## Crystals that contain yttrium, mean nearest-neighbour distance, maximum zone-centre phonon frequency without LO shift, minimum direct gap and formation energy from calculation

Listed are 7 crystals that contain yttrium with their mean nearest-neighbour distance, maximum zone-centre phonon frequency without LO shift, minimum direct gap and formation energy, as calculated with rVV10 in the unnamed plane-wave code.

```
crystal           mean nearest-neighbour distance (Å)  max. phonon at Γ, no LO shift (cm⁻¹)  minimum direct gap (eV)  formation energy (eV/atom)
Y2O3 (P-3m1)                                   2.2881                                   491                     4.28                      -3.744
Y2Ge2O5 (P-3m1)                                2.3172                                   460                     0.97                      -2.331
YPbPI2 (P-6m2)                                 3.0546                                   340                     0.77                      -0.705
Y2S3 (P-3m1)                                   2.7362                                   301                     2.09                      -2.175
YPbAsI2 (P-6m2)                                3.0947                                   254                     0.64                      -0.649
YPbSbI2 (P-6m2)                                3.2057                                   227                     0.46                      -0.438
Y2Ge2Te5 (P-3m1)                               3.0319                                   181                     0.91                      -0.775
```

A larger minimum direct gap tends to go with a lower formation energy. The tendency does not hold for Y2S3 and Y2Ge2O5: the minimum direct gap of Y2S3 is larger (2.09 eV against 0.97 eV), while its formation energy is higher (-2.175 eV/atom against -2.331 eV/atom). For the 3 crystals that contain lead, the mean minimum direct gap is 0.62 eV, against 2.06 eV for the others.